## Table of densities of states near the Fermi level for crystals that contain boron

The values of densities of states near the Fermi level in this table are calculated, not measured. They come from WC runs in FLEUR MaX-R8.1 for 19 crystals that contain boron. r2SCAN was used for the preceding structure relaxation. Unlike the other columns, the mean atomic mass follows directly from the formula.

```
crystal           DOS within 0.2 eV of the Fermi level (states/eV per atom)  mean atomic mass (u)
NaPt3B (P6/mmm)                                                        0.30                123.81
TlPd6BBi (P-6)                                                         0.36                118.08
AlPd6BBi (P-6)                                                         0.31                 98.37
HfB (Cmcm)                                                             0.54                 94.65
LuRu3B2 (P6/mmm)                                                       0.62                 83.30
BaRh2B2 (I4/mmm)                                                       0.25                 72.95
TaB2 (P6/mmm)                                                          0.34                 67.52
HfB2 (P6/mmm)                                                          0.10                 66.70
NbB (Cmcm)                                                             0.25                 51.86
AlInFe4B4 (Cmmm)                                                       0.46                 40.84
MoB2 (R-3m)                                                            0.31                 39.19
ZrB2 (P6/mmm)                                                          0.10                 37.61
CoB (Cmcm)                                                             0.35                 34.87
FeB (Cmcm)                                                             0.74                 33.33
TiVB2 (Amm2)                                                           0.48                 30.11
LaB6 (Pm-3m)                                                           0.13                 29.11
MnB2 (P6/mmm)                                                          0.41                 25.52
CrB2 (P6/mmm)                                                          0.75                 24.54
BP (rock salt)                                                         0.38                 20.89
```

In this set, the density of states near the Fermi level does not follow the mean atomic mass in any clear way. Not every crystal here is known to be makeable. Some of them exist only as calculations.